Calculated band gap, lattice parameter b and lattice parameter c for crystals of space group P1

The table lists 10 crystals of space group P1 with their band gap, lattice parameter b and lattice parameter c. All values were calculated with r2SCAN+D3(BJ) in the unnamed plane-wave code.

```json
[
  {"crystal": "MgZnCd2TeSe3", "band gap (eV)": 1.67, "b (Å)": 6.0582, "c (Å)": 7.3662},
  {"crystal": "TaMo4Se10", "band gap (eV)": 0.00, "b (Å)": 6.6614, "c (Å)": 8.8436},
  {"crystal": "AlIn3Se4", "band gap (eV)": 1.59, "b (Å)": 6.3534, "c (Å)": 6.3612},
  {"crystal": "BeCu2GeTe3Se", "band gap (eV)": 0.18, "b (Å)": 5.7994, "c (Å)": 6.9669},
  {"crystal": "Ge3SnSe2S6", "band gap (eV)": 2.34, "b (Å)": 6.2347, "c (Å)": 8.0503},
  {"crystal": "GaAg2BSeS3", "band gap (eV)": 2.00, "b (Å)": 5.7500, "c (Å)": 6.1490},
  {"crystal": "Y5In3O12", "band gap (eV)": 3.83, "b (Å)": 5.7967, "c (Å)": 8.1276},
  {"crystal": "K4Se3S3", "band gap (eV)": 1.22, "b (Å)": 6.3685, "c (Å)": 7.4032},
  {"crystal": "Zr4Se3S5", "band gap (eV)": 0.83, "b (Å)": 6.4347, "c (Å)": 6.5227},
  {"crystal": "ZnGa2CdCu2S6", "band gap (eV)": 0.88, "b (Å)": 6.5886, "c (Å)": 6.6084}
]
```

The band gap and the lattice parameter b tend to move in opposite directions. Where the band gap is larger, the lattice parameter b is mostly smaller. Compare AlIn3Se4 and BeCu2GeTe3Se. The band gap of AlIn3Se4 is larger, at 1.59 eV against 0.18 eV. Yet its lattice parameter b is larger: 6.3534 Å against 5.7994 Å. At the top of the range lies Y5In3O12, with a band gap of 3.83 eV. At the bottom lies TaMo4Se10, with 0.00 eV.